Calculations with PBE+D3(BJ) in VASP 6.6.1 supplied the defect formation energy, maximum shift of a host atom and maximum atomic spin moment shown for the 6 point defects in crystals that contain sulfur in this table.

\begin{tabular}{lrrrrr}
\hline
crystal & crystal structure & defect & defect formation energy (eV) & max. shift of a host atom (Å) & max. spin moment of an atom (μB) \\
\hline
HfSnSe3S & P3m1 & Sn-on-Se antisite (site 2 of 3), cell of 24 atoms & 2.6 & 0.16 & 0.007 \\
NbS2Cl2 & C2/m & Nb interstitial, cell of 31 atoms & 0.3 & 0.49 & 0.651 \\
W2SeS3 & P3m1 & W vacancy (site 2 of 4), cell of 35 atoms & 5.3 & 0.12 & 0.015 \\
VWS4 & P-6m2 & S-on-W antisite, cell of 24 atoms & 5.7 & 0.06 & 0.680 \\
BiSCl & Pnma & Cl interstitial, cell of 25 atoms & 1.5 & 0.65 & 0.227 \\
NbWTeS3 & P3m1 & Cu interstitial, cell of 25 atoms & 0.9 & 0.27 & 0.000 \\
\hline
\end{tabular}

On the whole, the defect formation energy runs against the maximum shift of a host atom. Where the maximum shift of a host atom is larger, the defect formation energy is usually lower. Compare the Cl interstitial in BiSCl with the Nb interstitial in NbS2Cl2. The former has the larger maximum shift of a host atom, 0.65 Å against 0.49 Å, but its defect formation energy is higher, 1.5 eV against 0.3 eV. The maximum shift of a host atom ranges from 0.06 Å for the S-on-W antisite in VWS4 to 0.65 Å for the Cl interstitial in BiSCl. The defect energies are for neutral defects, where atoms are exchanged with the pure elements.